### Comparing maximum shift of a host atom and defect formation energy among hydrogen interstitials

Here we look at 11 hydrogen interstitials. Their maximum shift of a host atom and defect formation energy, as listed below, are results of calculations with PBEsol, performed in VASP 6.6.1.

| crystal | crystal structure | defect | max. shift of a host atom (Å) | defect formation energy (eV) |
|---|---|---|---|---|
| CrHO2 | Cm | H interstitial, cell of 33 atoms | 0.5 | 1.912 |
| Al2SbAs | P-4m2 | H interstitial, cell of 33 atoms | 0.5 | 1.599 |
| NaCoO2 | R-3m | H interstitial, cell of 29 atoms | 0.4 | 1.487 |
| Cd2SeS | R-3m | H interstitial, cell of 29 atoms | 0.3 | 0.459 |
| TiSn3O8 | Cmmm | H interstitial, cell of 25 atoms | 0.3 | 0.408 |
| Zr2HfTiO8 | Cmm2 | H interstitial, cell of 25 atoms | 0.3 | 0.818 |
| NbFeO4 | P2/c | H interstitial, cell of 25 atoms | 0.2 | −0.570 |
| MgZnO2 | R-3m | H interstitial, cell of 29 atoms | 0.2 | 2.686 |
| NiS | P4_2/mmc | H interstitial, cell of 33 atoms | 0.1 | −0.247 |
| Ti2AlCu | P4/mmm | H interstitial, cell of 33 atoms | 0.1 | −0.417 |
| Mg | hcp | H interstitial, cell of 37 atoms | 0.1 | 0.018 |

Of the crystals in the table, the H interstitial in MgZnO2 has the highest defect formation energy, 2.686 eV, and the H interstitial in NbFeO4 has the lowest, −0.570 eV. In most cases, a crystal whose maximum shift of a host atom is larger also has a defect formation energy that is higher. Not every crystal fits this picture. For the H interstitial in NaCoO2 the maximum shift of a host atom is 0.4 Å, which is larger than the 0.2 Å of the H interstitial in MgZnO2, but for the H interstitial in MgZnO2 the defect formation energy is 2.686 eV, and that of the H interstitial in NaCoO2, 1.487 eV, is lower.

Each defect is neutral, and its energy is taken relative to the pure elements, with which atoms are exchanged.